With the unnamed code, the volume per atom and minimum optical phonon frequency were computed at the r2SCAN level for 9 crystals of space group P2_1/c, which are collected in the following table.

```
crystal   volume per atom (Å³)  min. optical phonon at Γ (cm⁻¹)
CO2                      7.392                           -213.8
TaNO                    10.665                            129.7
HfTiO4                  11.452                           -158.2
HfSnO4                  12.352                             90.8
ZrHfO4                  12.712                             91.8
La2YScO6                14.293                             86.8
CoAs2                   15.334                            106.2
RhAs2                   17.467                            103.3
HfSe2                   23.319                             51.5
```

The minimum optical phonon frequency and the volume per atom appear to be unrelated for the crystals listed here. When the table is divided into the 6 crystals that contain oxygen and the rest, mean values of the volume per atom of 11.478 Å³ and 18.707 Å³ are found. A negative value in the frequency column is to be read as an imaginary frequency. It follows that the structure is not stable in this form.